**A survey of longitudinal speed of sound, Debye temperature, Poisson's ratio and Young's modulus in crystals of space group Pm-3m**

For 7 crystals of space group Pm-3m, we collect here the longitudinal speed of sound, Debye temperature, Poisson's ratio and Young's modulus as calculated with PBEsol using VASP 6.6.1.

```
crystal   longitudinal speed of sound (km/s)  elastic Debye temperature (K)  Poisson's ratio  Young's modulus (GPa)
Y3InO                                    5.1                         347.96           0.2534                 132.82
CeIr3B                                   4.5                         264.03           0.3846                 167.06
Ba3CdF8                                  4.3                         264.47           0.3572                  60.93
Sr3PbSe4                                 3.9                         238.62           0.2544                  68.91
BaPb3Se4                                 3.3                         195.31           0.2837                  63.71
HgPb3Te4                                 2.9                         162.95           0.3018                  54.48
Rb4I3Cl                                  2.4                         120.32           0.2890                  14.87
```

The longitudinal speed of sound and the Debye temperature tend to rise together, with a higher longitudinal speed of sound generally accompanied by a higher Debye temperature. Still, there are departures from the trend, such as CeIr3B and Ba3CdF8. Here CeIr3B has the higher longitudinal speed of sound, at 4.5 km/s against 4.3 km/s, while its Debye temperature is lower, at 264.03 K against 264.47 K.